### Table of substitution energy and distance to the site's neighbours for point defects in crystals that contain arsenic

Each row is one of 15 point defects in crystals that contain arsenic. The columns give the substitution energy and distance to the site's neighbours. These were calculated in VASP with PBEsol.

```
crystal       crystal structure                                                              defect  substitution energy (eV)  mean distance to neighbours (Å)
Na2Mg2SbAs                 Pmma                                          Se-doped, cell of 24 atoms                     -0.50                             3.10
Ga3SbAs2                   P3m1                                          Se-doped, cell of 24 atoms                     -0.47                             2.59
GaAlAs2                   P-4m2                                           P-doped, cell of 32 atoms                     -0.19                             2.38
BaPd2As2                 I4/mmm                                          Pt-doped, cell of 25 atoms                      0.20                             2.53
AlB2AsP2                   Imm2                                          Sn-doped, cell of 30 atoms                      2.00                             2.49
Cu3AsSe4                  I-42m                                          Hg-doped, cell of 32 atoms                      0.40                             2.62
AlGaSbAs                    R3m                                          Pb-doped, cell of 28 atoms                      1.30                             2.84
Al2AsP                      R3m                                           S-doped, cell of 28 atoms                      0.25                             2.45
BaCu2AsP                   I4mm                                          Sb-doped, cell of 25 atoms                      0.38                             2.62
B3BiSbAs                   P3m1                                          Si-doped, cell of 24 atoms                      0.06                             2.10
Al5SbAs4                    R3m                                          Ge-doped, cell of 40 atoms                      1.42                             2.59
KFe2As2                  I4/mmm                                          Pt-doped, cell of 25 atoms                     -0.67                             2.57
Al2In4Sb3As3               P3m1                                          Si-doped, cell of 36 atoms                      1.00                             2.48
GaAl3As4                     Cm                                          Mg-doped, cell of 32 atoms                      0.55                             2.57
Al2InAs3                   P3m1  Sn-doped, −1% biaxial strain in the (0001) plane, cell of 24 atoms                      1.47                             2.64
```

The largest value of the distance to the site's neighbours is 3.10 Å, for Se-doped Na2Mg2SbAs. The smallest is 2.10 Å, for Si-doped B3BiSbAs. The distance to the site's neighbours varies without a clear pattern as the substitution energy changes.

Defect energies here are for neutral defects. Atoms come from or go to the pure elements.